## Band gaps in crystals that contain yttrium

Below are band gaps for 18 crystals that contain yttrium. The values come from HSE06 calculations run in VASP. All crystals were relaxed with PBEsol first. Mean atomic mass is a property of the formula, not a result of these runs.

```
crystal     structure  band gap (eV)  mean atomic mass (u)
La3YAl4O12      Im-3m          4.769                  40.3
LaYAl2O6          R32          6.280                  37.8
YScAlN3          Imm2          1.579                  33.8
LaYAl2O6         P3m1          4.094                  37.8
LaYIn2O6         P3m1          2.777                  55.3
YScAlN3          P2/c          1.397                  33.8
RbYCdN2         P-4m2          1.011                  63.0
LaYO3            P3m1          5.598                  55.2
YN          rock salt          1.081                  51.5
Y3AlO6             R3          6.308                  39.0
Y2O3           P6/mmm          3.333                  45.2
YScAs2         P4/mmm          0.000                  70.9
Y2Al3Ga3N8         Pm          3.374                  36.2
YScN2          P4/mmm          0.954                  40.5
YSc2AlN4           P1          1.429                  32.7
Rb2YCuCl6       Fm-3m          4.389                  53.6
YNbO4          I4_1/a          5.433                  41.0
Y2ZrHfO7           Cm          6.000                  50.9
```

Across these crystals, mean atomic mass does not follow band gap in any clear way. Averaged over the 9 crystals that contain oxygen, the band gap comes to 4.955 eV. Over the others it comes to 1.690 eV.